## Calculated net spin moment per atom and mean nearest-neighbour distance of crystals that contain nickel

For 19 crystals that contain nickel, the net spin moment per atom and mean nearest-neighbour distance were calculated in VASP at the PBE level and are listed below.

| crystal | structure | net moment per atom (μB) | mean nearest-neighbour distance (Å) |
|---|---|---|---|
| Cs2Ni2I3Cl3 | Cm | 0.400 | 2.775 |
| NiMo | P4/mmm | 0.037 | 2.637 |
| CdNiAu3Se4 | P-43m | 0.086 | 2.558 |
| Al5CoNiPt2Ru | Amm2 | 0.118 | 2.548 |
| NiPd | C2/m | 0.523 | 2.548 |
| InFeCo4NiSb | R3m | 0.975 | 2.534 |
| AlNi6Ru | P4/mmm | 0.456 | 2.532 |
| FeNi3Pt | I4mm | 0.972 | 2.529 |
| MnCoNi4Pt2 | Pmm2 | 1.124 | 2.528 |
| CoNi2Ru | C2/m | 0.678 | 2.525 |
| Ni3Pt | C2/c | 0.585 | 2.520 |
| MnFeNi6 | P4/mmm | 1.227 | 2.499 |
| Fe2NiPdB2 | Fmm2 | 0.723 | 2.193 |
| FeNiO2 | Imma | 1.500 | 2.117 |
| LuNiAg2O4 | C2/m | 0.124 | 2.037 |
| CaNi2O4 | I4_1/a | 0.286 | 1.918 |
| NiAs2O6 | P-31m | 0.222 | 1.893 |
| NiSnP2O8 | C2/m | 0.167 | 1.622 |
| CrNiC2O6 | R-3 | 0.200 | 1.465 |

Net spin moment per atom ranges from 0.037 μB for NiMo up to 1.500 μB for FeNiO2. Net spin moment per atom and mean nearest-neighbour distance do not appear to be related in any clear way here. For the 5 entries that contain iron, the mean net spin moment per atom comes to 1.079 μB. For the rest it is 0.358 μB.